**Exercise: comparing elastic constant C13 and Debye temperature across crystals of four elements**

Using PBEsol as implemented in VASP, the elastic constant C13 and Debye temperature were calculated for 12 crystals of four elements. The results are shown below.

\begin{tabular}{lrrr}
\hline
crystal & structure & C13 (GPa) & elastic Debye temperature (K) \\
\hline
CsSr2AsI2 & P-6m2 & 12 & 165.01 \\
Rb2KAu3Sb2 & R-3m & 14 & 109.21 \\
CsZn4Sb2As & P4/mmm & 21 & 170.52 \\
Al2Ga2SbAs3 & P3m1 & 31 & 315.09 \\
AlIn5As3P3 & P3m1 & 36 & 283.20 \\
MgCdPb2P4 & I-4 & 45 & 234.44 \\
Al2BSb2As & I-4m2 & 51 & 343.71 \\
Sc2GaInSe6 & R3 & 51 & 240.27 \\
Al2GaAs2P & I-4m2 & 57 & 394.65 \\
CaHf2PbO6 & P4/mmm & 83 & 435.93 \\
YScGa2N4 & R-3m & 102 & 516.79 \\
ScZn2PN4 & I-4 & 146 & 567.84 \\
\hline
\end{tabular}

Of the crystals in the table, ScZn2PN4 has the highest elastic constant C13, 146 GPa, and CsSr2AsI2 the lowest, 12 GPa. On the whole, a higher elastic constant C13 goes with a higher Debye temperature in this table. A case that runs against it is MgCdPb2P4, whose elastic constant C13 of 45 GPa exceeds the 31 GPa of Al2Ga2SbAs3, while its Debye temperature of 234.44 K is lower than the value for Al2Ga2SbAs3, 315.09 K. A mean elastic constant C13 of 100 GPa is found for the 3 crystals that contain scandium, and one of 39 GPa for the rest.